**Computed mean nearest-neighbour distance and surface energy for a set of films with (11-20) faces**

For each of 11 films with (11-20) faces, the table gives the mean nearest-neighbour distance and surface energy as calculated with MACE-MPA-0+D3(BJ) in MACE.

\begin{tabular}{lrrrr}
\hline
crystal & crystal structure & film & mean nearest-neighbour distance (Å) & surface energy (J/m²) \\
\hline
GaAlN2(11-20) & P3m1 & 9.5 Å & 1.870 & 2.224 \\
ZnCdO2(11-20) & P3m1 & 6.9 Å & 1.997 & 0.876 \\
MgSnO3(11-20) & R-3 & 7.9 Å & 2.015 & 1.832 \\
GaBP2(11-20) & R3m & 7.0 Å & 2.030 & 0.762 \\
YScInN3(11-20) & P3m1 & 5.0 Å & 2.160 & 2.397 \\
SrMg2CO(11-20) & P3m1 & 5.6 Å & 2.192 & 1.170 \\
Al2SbP(11-20) & P3m1 & 10.2 Å & 2.413 & 0.671 \\
InP(11-20) & wurtzite & 6.3 Å & 2.531 & 0.724 \\
In4AsP3(11-20) & R3m & 8.4 Å & 2.538 & 0.720 \\
CdPbSeS(11-20) & R3m & 6.1 Å & 2.619 & 0.551 \\
MgCdTe2(11-20) & P3m1 & 9.3 Å & 2.768 & 0.366 \\
\hline
\end{tabular}

The surface energy ranges from 0.366 J/m² for MgCdTe2(11-20) to 2.397 J/m² for YScInN3(11-20). Crystals with a larger mean nearest-neighbour distance tend to have a lower surface energy. The trend does not hold for YScInN3(11-20) relative to ZnCdO2(11-20): mean nearest-neighbour distance 2.160 Å against 1.997 Å, surface energy 2.397 J/m² against 0.876 J/m². The crystal with the larger mean nearest-neighbour distance thus has the higher surface energy.